# Results of a calculation of work function and surface energy for films with (100) faces that contain germanium

The table below lists the work function and surface energy of 13 films with (100) faces that contain germanium, all of which were calculated with PBEsol in Quantum ESPRESSO.

```
crystal,crystal structure,film,work function (eV),surface energy (J/m²)
Ba3Ge2(100),P4_32_12,12.5 Å,2.493,0.6
Ba2Ni5Ge4(100),C2/m,10.8 Å,3.033,1.1
LaScGe(100),I4/mmm,6.5 Å,3.263,1.3
CaNiGeH(100),P4/nmm,7.9 Å,3.314,1.1
NaAlGe(100),P4/nmm,10.4 Å,3.528,0.6
LaNi2Ge2(100),I4/mmm,8.3 Å,3.943,1.4
Hf3Ge2(100),P4/mbm,7.1 Å,3.976,2.4
CaZn2Ge2(100),P4/nmm,6.3 Å,4.210,0.9
YCu2Ge2(100),I4/mmm,6.0 Å,4.212,1.6
NiRuGe2(100),P2_1,4.7 Å,4.553,1.6
CoMoGe2(100),P2_1,9.6 Å,4.616,2.1
Co2SiGe(100),P2_1,4.5 Å,4.620,1.7
NbReGe4(100),C2/m,8.3 Å,4.674,1.4
```

On the whole, the work function is larger where the surface energy is higher, even if not every pair of crystals follows this pattern. Not all crystals follow the trend, as Hf3Ge2(100) and NbReGe4(100) show. The surface energy is higher for Hf3Ge2(100) (2.4 J/m² versus 1.4 J/m²), but the work function of Hf3Ge2(100), 3.976 eV, is smaller than that of NbReGe4(100), 4.674 eV.

The same kind of deviation also occurs for Ba2Ni5Ge4(100) relative to NaAlGe(100), where a higher surface energy (1.1 J/m² versus 0.6 J/m²) is accompanied by a work function that is smaller (3.033 eV versus 3.528 eV). The work function of NbReGe4(100), 4.674 eV, is the largest in the set, whereas that of Ba3Ge2(100), 2.493 eV, is the smallest.